Here we look at 17 point defects in crystals that contain oxygen. Their maximum gap near the Fermi level and maximum atomic spin moment were calculated with PBE in SIESTA and are given in the table. All structures used here had first been relaxed with PBEsol.

```json
[
  {"crystal": "Ba2CaWO6", "crystal structure": "I4/m", "defect": "Ca vacancy, cell of 39 atoms", "max. gap near the Fermi level (eV)": 3.062, "max. spin moment of an atom (μB)": 0.117},
  {"crystal": "Li7BiO6", "crystal structure": "R3", "defect": "Cl-doped, cell of 28 atoms", "max. gap near the Fermi level (eV)": 2.094, "max. spin moment of an atom (μB)": 0.177},
  {"crystal": "SiGe3O8", "crystal structure": "C2/m", "defect": "Bi-doped, cell of 36 atoms", "max. gap near the Fermi level (eV)": 0.836, "max. spin moment of an atom (μB)": 0.195},
  {"crystal": "Zr2HfGeO8", "crystal structure": "Pm", "defect": "Ga-doped, cell of 24 atoms", "max. gap near the Fermi level (eV)": 3.985, "max. spin moment of an atom (μB)": 0.307},
  {"crystal": "Ca2GeO4", "crystal structure": "P2_1/c", "defect": "Cl-doped, cell of 28 atoms", "max. gap near the Fermi level (eV)": 1.859, "max. spin moment of an atom (μB)": 0.367},
  {"crystal": "ScAl3O6", "crystal structure": "R3", "defect": "Al vacancy (site 3 of 3), cell of 39 atoms", "max. gap near the Fermi level (eV)": 4.624, "max. spin moment of an atom (μB)": 0.413},
  {"crystal": "MgZnAl4O8", "crystal structure": "F-43m", "defect": "3.12% N", "max. gap near the Fermi level (eV)": 3.464, "max. spin moment of an atom (μB)": 0.580},
  {"crystal": "Mg2TiGeO6", "crystal structure": "R3", "defect": "Cu-doped, cell of 40 atoms", "max. gap near the Fermi level (eV)": 1.941, "max. spin moment of an atom (μB)": 0.585},
  {"crystal": "Ta2O5", "crystal structure": "Cmmm", "defect": "10% N, +0.8% biaxial strain in the (001) plane", "max. gap near the Fermi level (eV)": 0.968, "max. spin moment of an atom (μB)": 0.604},
  {"crystal": "ZrHfO4", "crystal structure": "I4_1md", "defect": "Hf vacancy, cell of 23 atoms", "max. gap near the Fermi level (eV)": 2.894, "max. spin moment of an atom (μB)": 0.607},
  {"crystal": "BAsO4", "crystal structure": "I-4", "defect": "B vacancy, cell of 29 atoms", "max. gap near the Fermi level (eV)": 2.917, "max. spin moment of an atom (μB)": 0.679},
  {"crystal": "LuYO2F2", "crystal structure": "R3m", "defect": "Se-doped, cell of 24 atoms", "max. gap near the Fermi level (eV)": 4.362, "max. spin moment of an atom (μB)": 0.694},
  {"crystal": "ZnCoO3", "crystal structure": "R-3", "defect": "Mg-doped, cell of 40 atoms", "max. gap near the Fermi level (eV)": 0.559, "max. spin moment of an atom (μB)": 0.709},
  {"crystal": "HfSnO4", "crystal structure": "Cmmm", "defect": "Sn vacancy, +3% biaxial strain in the (001) plane, cell of 23 atoms", "max. gap near the Fermi level (eV)": 2.290, "max. spin moment of an atom (μB)": 0.752},
  {"crystal": "Na3SbO3", "crystal structure": "I-43m", "defect": "Sb vacancy, cell of 27 atoms", "max. gap near the Fermi level (eV)": 2.302, "max. spin moment of an atom (μB)": 0.766},
  {"crystal": "Si2GeO6", "crystal structure": "C2", "defect": "Ge vacancy, cell of 35 atoms", "max. gap near the Fermi level (eV)": 3.360, "max. spin moment of an atom (μB)": 0.910},
  {"crystal": "CaSO4", "crystal structure": "P6_222", "defect": "S vacancy, cell of 35 atoms", "max. gap near the Fermi level (eV)": 2.715, "max. spin moment of an atom (μB)": 0.945}
]
```

Of the crystals in the table, the S vacancy in CaSO4 has the largest maximum atomic spin moment, at 0.945 μB, and the Ca vacancy in Ba2CaWO6 has the smallest maximum atomic spin moment, at 0.117 μB. For these crystals, the maximum gap near the Fermi level and the maximum atomic spin moment seem to vary independently of each other.